Crystals of three elements: formation energy, density and mean nearest-neighbour distance

For 7 crystals of three elements, we collect here the formation energy, density and mean nearest-neighbour distance as obtained from PET-OMat-S calculations carried out in UPET. The mean atomic mass is not a result of the calculations but follows directly from the chemical formula.

\begin{tabular}{lrrrrr}
\hline
crystal & structure & formation energy (eV/atom) & mean atomic mass (u) & density (g/cm³) & mean nearest-neighbour distance (Å) \\
\hline
ZnSnP2 & I-42d & -0.211 & 61.51 & 4.40 & 2.44 \\
SrLiAs & P-6m2 & -0.944 & 56.49 & 3.84 & 2.81 \\
InNi2Ag & P-6m2 & 0.077 & 85.02 & 8.48 & 2.60 \\
LaAl3Au & I4mm & -0.670 & 83.37 & 6.58 & 2.69 \\
HfVB2 & Pmn2\_1 & -0.700 & 62.76 & 9.44 & 2.09 \\
TaNb4N5 & P-6m2 & -1.162 & 62.26 & 9.34 & 2.24 \\
TiAl3Ni2 & P-3m1 & -0.320 & 41.03 & 4.90 & 2.55 \\
\hline
\end{tabular}

On the whole, the mean nearest-neighbour distance is smaller where the density is higher, although the trend is not strict. An example of an exception is provided by InNi2Ag and ZnSnP2. The density is higher for InNi2Ag (8.48 g/cm³) than for ZnSnP2 (4.40 g/cm³), but the mean nearest-neighbour distance is larger for InNi2Ag, at 2.60 Å against 2.44 Å. Of all entries, HfVB2 shows the highest density and SrLiAs the lowest.